### Results for crystals that contain platinum: minimum direct gap and volume per atom

This table holds minimum direct gap and volume per atom of 9 crystals that contain platinum, each computed with rev-vdW-DF2 using VASP 6.6.1.

```
crystal     structure  minimum direct gap (eV)  volume per atom (Å³)
Rb2PtI6         Fm-3m                    0.223                  38.9
Rb2PtCl6        Fm-3m                    1.638                  26.5
PtBrCl             Cc                    1.158                  25.2
PtSn4S10        P-3m1                    1.451                  22.0
PdPtSe2S2          Pc                    0.768                  21.1
Pt2SnSe3S3       P3m1                    0.764                  21.1
TiPt2S6         P-31m                    0.699                  19.3
PtS2        CdI2 type                    0.662                  18.1
PtO2        CdI2 type                    1.855                  11.7
```

The minimum direct gap spans 0.223 eV (Rb2PtI6) to 1.855 eV (PtO2). Knowing the minimum direct gap of a crystal here says little about its volume per atom.